## Computed density of states near the Fermi level and Fermi velocity across crystals that contain nickel

Using CP2K with LDA, we obtained the density of states near the Fermi level and Fermi velocity of 11 crystals that contain nickel, listed below. All structures had been relaxed with PBEsol before these calculations. Mean atomic masses are taken from the chemical formulas rather than from the calculations.

| crystal | structure | DOS within 0.2 eV of the Fermi level (states/eV per atom) | mean Fermi velocity (×10⁵ m/s) | mean atomic mass (u) |
|---|---|---|---|---|
| NiCu3 | C2/m | 0.506 | 5.156 | 62.33 |
| CoNi2Cu | P2/m | 1.294 | 2.441 | 59.97 |
| NiSi2 | fluorite | 0.293 | 6.857 | 38.29 |
| Ni2SbAs | P-6m2 | 0.533 | 5.734 | 78.52 |
| Ni3Si | Fm-3m | 0.655 | 4.620 | 51.04 |
| CrNiAs2 | P-3m1 | 0.817 | 2.430 | 65.13 |
| ZnNiCu2 | P4/mmm | 0.273 | 6.676 | 62.79 |
| NiSi | Pmmn | 0.279 | 5.861 | 43.39 |
| Ni3Sn | Fm-3m | 0.697 | 4.672 | 73.70 |
| CoNiSi2 | Pmm2 | 0.405 | 3.648 | 43.45 |
| CdCoNiGe | P4mm | 0.576 | 3.681 | 75.67 |

The density of states near the Fermi level and the Fermi velocity broadly move in opposite directions: where the density of states near the Fermi level is higher, the Fermi velocity is mostly lower. For Ni3Sn and CoNiSi2 the pattern is reversed: Ni3Sn leads in density of states near the Fermi level (0.697 states/eV per atom against 0.405 states/eV per atom), yet its Fermi velocity is higher (4.672 ×10⁵ m/s against 3.648 ×10⁵ m/s). The Fermi velocity ranges from 2.430 ×10⁵ m/s for CrNiAs2 to 6.857 ×10⁵ m/s for NiSi2.